**Computed density and mean nearest-neighbour distance of crystals of space group Pmmm**

Below are 20 crystals of space group Pmmm. Their density and mean nearest-neighbour distance come from PBE calculations carried out in GPAW 26.7.0. The mean atomic mass needs no calculation beyond the formula itself.

```
crystal         density (g/cm³)  mean nearest-neighbour distance (Å)  mean atomic mass (u)
ScVB4                       4.4                                 1.96                    23
ZrSiGe2O8                   5.3                                 1.89                    33
CdGeB4                      5.8                                 2.07                    38
HfSiGe2O8                   6.5                                 1.89                    40
HfTiO4                      6.8                                 2.02                    48
Hf4TiSiGeSnO16              7.4                                 1.95                    52
Ba2LaCu3O7                  6.4                                 2.13                    55
HfTi2NbSi4                  6.3                                 2.61                    60
Co2NiPd                     9.6                                 2.46                    71
Zr2SiGe                     6.3                                 2.75                    71
TiAl2W                      7.6                                 2.72                    71
TaW3O8                     10.4                                 2.00                    72
ZrTaSi2                     8.0                                 2.67                    82
MnZnPd2                     9.4                                 2.69                    83
MnFeNiPt                   11.5                                 2.63                    91
Hf4P3C                     10.1                                 2.49                   102
HfTaGa4                    10.1                                 2.66                   106
La2In3Sn2Pb                 7.9                                 3.37                   133
NiIrW2                     17.9                                 2.67                   155
TaW2Mo                     16.3                                 2.77                   161
```

Comparing any two crystals, the one with the higher density usually has the higher mean atomic mass too. For TaW3O8 and La2In3Sn2Pb, the density is 10.4 g/cm³ and 7.9 g/cm³, and the mean atomic mass is 72 u and 133 u. Here the crystal with the higher density has the lower mean atomic mass, against the tendency. Although the atoms of La2In3Sn2Pb are heavier, it is the less dense of the two. Its atoms take up more room: the volume per atom is 28.0 Å³, against 11.4 Å³ for TaW3O8. Density is mean atomic mass over volume per atom, so the volume difference outweighs the mass difference. Another exception is Hf4TiSiGeSnO16 compared with Zr2SiGe. Although Hf4TiSiGeSnO16 has the higher density, 7.4 g/cm³ against 6.3 g/cm³ for Zr2SiGe, it has a lower mean atomic mass: 52 u against 71 u. More room per atom makes Zr2SiGe less dense than Hf4TiSiGeSnO16. The volume per atom is 18.8 Å³ for Zr2SiGe and 11.6 Å³ for Hf4TiSiGeSnO16, and this more than offsets the higher mean atomic mass of Zr2SiGe.